The table below lists the effective hole mass and minimum direct gap of 6 crystals that contain phosphorus, all calculated with GLLB-SC in GPAW 26.7.0. Structural relaxation was carried out earlier with r2SCAN+D3(BJ) and not repeated for these calculations.

```
crystal  structure  hole mass (mₑ)  minimum direct gap (eV)
SiP2          Pbam           0.779                    1.923
ZnPS3         C2/m           0.715                    3.809
SiPCl           Cc           0.520                    1.794
PBr2           P-1           1.571                    3.355
PCl2           P-1           1.461                    3.995
PBr3          P6_3           4.549                    4.899
```

The minimum direct gap and the effective hole mass tend to rise together: a larger minimum direct gap mostly goes with a larger effective hole mass. The trend does not hold for ZnPS3 and SiP2. Although the minimum direct gap of ZnPS3 is larger (3.809 eV against 1.923 eV), its effective hole mass of 0.715 mₑ is smaller than the 0.779 mₑ of SiP2.